# Computed Debye temperature, Poisson's ratio and mean nearest-neighbour distance for crystals of three elements

Here I report calculated Debye temperature, Poisson's ratio and mean nearest-neighbour distance for 12 crystals of three elements. All values come from MEAM calculations carried out in LAMMPS.

```
crystal    structure  elastic Debye temperature (K)  Poisson's ratio  mean nearest-neighbour distance (Å)
Fe2CoNi5        Pmmm                            486             0.29                                 2.51
MnCo4Ni3       P-4m2                            451             0.32                                 2.50
Mn3Co2Ni7       P2/m                            437             0.32                                 2.50
FeCo2Ni         P3m1                            457             0.32                                 2.49
FeCoNi2         Pmm2                            453             0.32                                 2.50
Mn2FeNi5        Pmmm                            425             0.32                                 2.51
MnCo2Ni         Pmm2                            437             0.33                                 2.48
MnFe4Co3        Cmm2                            428             0.34                                 2.45
Mn2Fe3Co3       R-3m                            425             0.35                                 2.47
MnFe2Co2        Fmm2                            412             0.35                                 2.44
Mn2Fe3Co3       Pmmm                            408             0.35                                 2.45
MnFeCo2         Imm2                            375             0.38                                 2.43
```

Across the table, the mean nearest-neighbour distance and the Poisson's ratio broadly move in opposite directions. An exception is found for Mn2Fe3Co3 (R-3m) and MnFe4Co3: the mean nearest-neighbour distance of Mn2Fe3Co3 (R-3m) is larger (2.47 Å against 2.45 Å), yet its Poisson's ratio is higher (0.35 against 0.34).